The table lists the formation energy, density and volume per atom of 8 crystals of space group C2/m that contain oxygen, as calculated with PBEsol in GPAW 26.7.0. Values of the mean atomic mass derive from the formula rather than from the calculations.

| crystal | formation energy (eV/atom) | density (g/cm³) | volume per atom (Å³) | mean atomic mass (u) |
|---|---|---|---|---|
| MgZnO2 | -2.0711 | 5.29 | 9.5 | 30 |
| Ba2BiSbO6 | -2.1105 | 7.48 | 15.6 | 70 |
| SiSn3O8 | -1.9389 | 6.47 | 11.0 | 43 |
| In2O3 | -1.5709 | 7.01 | 13.2 | 56 |
| Y2Ta2O9 | -2.8540 | 6.39 | 13.7 | 53 |
| Na3InCo2O6 | -1.4045 | 5.30 | 10.4 | 33 |
| Ca2BiSbO6 | -2.1024 | 6.07 | 13.9 | 51 |
| Sr2BiSbO6 | -2.1143 | 6.82 | 14.7 | 60 |

Among the crystals listed, the density is highest for Ba2BiSbO6 at 7.48 g/cm³ and lowest for MgZnO2 at 5.29 g/cm³. The density mostly increases along with the mean atomic mass.

An exception is Y2Ta2O9: its mean atomic mass is higher than that of SiSn3O8 (53 u against 43 u), yet its density is lower (6.39 g/cm³ against 6.47 g/cm³). The relation used is density = mean atomic mass / volume per atom. If the mass is expressed in u and the volume in Å³, a factor of 1.6605 converts the result to g/cm³. The 3 crystals that contain antimony have a mean density of 6.79 g/cm³, the others one of 6.09 g/cm³. Along Ca2BiSbO6 6.07 g/cm³, Sr2BiSbO6 6.82 g/cm³, Ba2BiSbO6 7.48 g/cm³, where only one element changes down a group, the density increases at every step.